# Calculated band gap and ionisation energy of single layers

We calculate the band gap and ionisation energy of 11 single layers with HSE06, using VASP, and collect the results in the table below. We take the crystal structures as relaxed with PBEsol and do not relax them again.

\begin{tabular}{lrr}
\hline
crystal & band gap (eV) & ionisation energy (eV) \\
\hline
Zr2Ti2Se3S5 & 0.604 & 5.97 \\
SnBi2Te4 & 1.099 & 5.36 \\
GeSn3S8 & 2.053 & 7.19 \\
SiAs & 2.268 & 5.71 \\
ZrBrN & 2.659 & 6.90 \\
TiGeO3 & 2.788 & 6.33 \\
HgI2 & 2.891 & 6.82 \\
GaS & 3.385 & 6.82 \\
CdPbBr4 & 4.024 & 7.33 \\
YBrO & 6.092 & 8.09 \\
LiBr & 6.537 & 8.18 \\
\hline
\end{tabular}

Crystals with a higher ionisation energy mostly have a larger band gap as well. A case that does not fit is the comparison of GeSn3S8 (ionisation energy 7.19 eV, band gap 2.053 eV) with TiGeO3 (ionisation energy 6.33 eV, band gap 2.788 eV), where the higher ionisation energy is accompanied by a smaller band gap. LiBr has the highest ionisation energy in the table (8.18 eV), and SnBi2Te4 has the lowest ionisation energy (5.36 eV).